Data set on crystals of space group Fm-3m, with longitudinal speed of sound, Poisson's ratio and volume per atom

The values below were calculated, not measured. They cover longitudinal speed of sound, Poisson's ratio and volume per atom for 8 crystals of space group Fm-3m and were obtained with PBE in VASP 6.6.1.

| crystal | longitudinal speed of sound (km/s) | Poisson's ratio | volume per atom (Å³) |
|---|---|---|---|
| PrCd3 | 2.892 | 0.3519 | 24.941 |
| Ta3W | 4.343 | 0.3470 | 17.628 |
| Tl2WCl6 | 1.993 | 0.3247 | 28.205 |
| Cs2TaCl6 | 1.997 | 0.2873 | 33.264 |
| Rb2TeBr6 | 1.994 | 0.2845 | 37.930 |
| BaCaSn2O6 | 6.533 | 0.2432 | 14.034 |
| K2TaBiO6 | 6.238 | 0.2118 | 14.042 |
| Ca6SnPbO2 | 5.097 | 0.1751 | 23.002 |

On the whole, a larger volume per atom went with a lower longitudinal speed of sound in this table. The comparison of Cs2TaCl6 with Tl2WCl6 ran the other way. With 33.264 Å³ against 28.205 Å³, Cs2TaCl6 had the larger volume per atom, yet its longitudinal speed of sound of 1.997 km/s was higher than the 1.993 km/s of Tl2WCl6.